For 6 point defects in crystals that contain silver, the table gives the defect formation energy, density of states near the Fermi level and outward shift of the neighbours as calculated in the unnamed code at the LDA level.

| crystal | crystal structure | defect | defect formation energy (eV) | DOS within 0.4 eV of the Fermi level (states/eV per atom) | mean outward shift of neighbours (Å) |
|---|---|---|---|---|---|
| GaAgO2 | P3m1 | Ga-on-Ag antisite, cell of 36 atoms | −3.10 | 0.077 | −0.3 |
| Cu2AgSn | P2_1/m | Ag vacancy, cell of 31 atoms | 0.41 | 0.262 | −0.1 |
| LiAg2 | P2/m | Ag vacancy (next to 10 Ag and 2 Li), cell of 23 atoms | 0.93 | 0.280 | 0.0 |
| Cu3Ag3Sn2 | Pmm2 | Sn vacancy (site 1 of 2), −0.75% biaxial strain in the (100) plane, cell of 31 atoms | 1.38 | 0.283 | 0.0 |
| TiAg | P4/nmm | Ag vacancy, cell of 31 atoms | 1.38 | 0.568 | 0.0 |
| Ti2InAg | P4mm | Ag-on-In antisite, cell of 32 atoms | −0.35 | 0.871 | 0.0 |

Crystals with a higher density of states near the Fermi level mostly have a larger outward shift of the neighbours as well. Of all entries, the Ag-on-In antisite in Ti2InAg has the highest density of states near the Fermi level (0.871 states/eV per atom) and the Ga-on-Ag antisite in GaAgO2 the lowest density of states near the Fermi level (0.077 states/eV per atom).

The defects carry no charge. Atoms removed or added are exchanged with the pure elements.